For 10 crystals that contain tin, I calculated the density, volume per atom and minimum direct gap with LDA, using SIESTA. The values are collected below.

```
crystal              density (g/cm³)  volume per atom (Å³)  minimum direct gap (eV)
Mg3SnO4 (Cm)                   4.041                13.131                    2.076
ZnGe2SnN4 (Cm)                 6.092                13.132                    0.798
Sr2ZrSnO6 (I4/m)               6.056                13.192                    4.013
MgGe2SnN4 (Cm)                 5.405                13.223                    1.417
Sr2SnPbO6 (I4/m)               7.209                13.754                    0.972
Ti4PdPt3Sn4 (P-43m)            9.869                19.040                    0.785
SnS2 (R-3m)                    4.523                22.372                    0.803
Ge4SnTe4Se (Cm)                6.349                26.117                    0.341
SnPb4TeSe4 (R3m)               8.052                28.686                    0.167
CdSnSe2 (R3m)                  5.085                31.766                    1.183
```

On the whole, the density runs against the minimum direct gap: where the minimum direct gap is larger, the density is usually lower. An exception is Sr2ZrSnO6: its minimum direct gap (4.013 eV) is larger than that of SnS2 (0.803 eV), yet its density (6.056 g/cm³) is higher than that of SnS2 (4.523 g/cm³).